Collected here are the band gaps of 12 crystals that contain germanium, as obtained from TASK calculations in VASP. The crystal structures had been relaxed beforehand with HSE06. No calculation is needed for the mean atomic mass, which is given by the formula.

| crystal | structure | mean atomic mass (u) | band gap (eV) |
|---|---|---|---|
| Mg2SiGeO6 | C2/m | 24.53 | 5.800 |
| MgGeO3 | R-3 | 28.99 | 6.165 |
| SiGeO4 | F-43m | 27.45 | 6.735 |
| MgGeSe3 | R-3 | 66.77 | 0.916 |
| Ru4Si3Ge | R3 | 70.15 | 0.236 |
| Ca2GeO4 | I4/mmm | 30.97 | 4.977 |
| ZrGeO4 | I4_1/a | 37.98 | 5.362 |
| Cu2HgGeS4 | I-42m | 66.07 | 0.745 |
| HfGeN2O | Cc | 59.03 | 4.969 |
| BeGeP2 | I-42d | 35.90 | 1.355 |
| MgGeO3 | Cmcm | 28.99 | 4.826 |
| MgGeS3 | R-3 | 38.62 | 1.736 |

In most cases, a crystal with a higher mean atomic mass has a smaller band gap. For ZrGeO4 and MgGeO3 (Cmcm) the tendency does not hold. With 37.98 u, the mean atomic mass of ZrGeO4 is higher than the 28.99 u of MgGeO3 (Cmcm), yet its band gap, 5.362 eV, is larger than 4.826 eV.

Replacing one element by the next one down its group, as in MgGeO3 (R-3) 6.165 eV, MgGeS3 1.736 eV, MgGeSe3 0.916 eV, lowers the band gap at each step. A mean band gap of 5.548 eV is found for the 7 crystals that contain oxygen, compared with 0.998 eV for the others. Close in mean atomic mass (37.98 u and 38.62 u), the crystals ZrGeO4 and MgGeS3 are far apart in band gap, at 5.362 eV and 1.736 eV.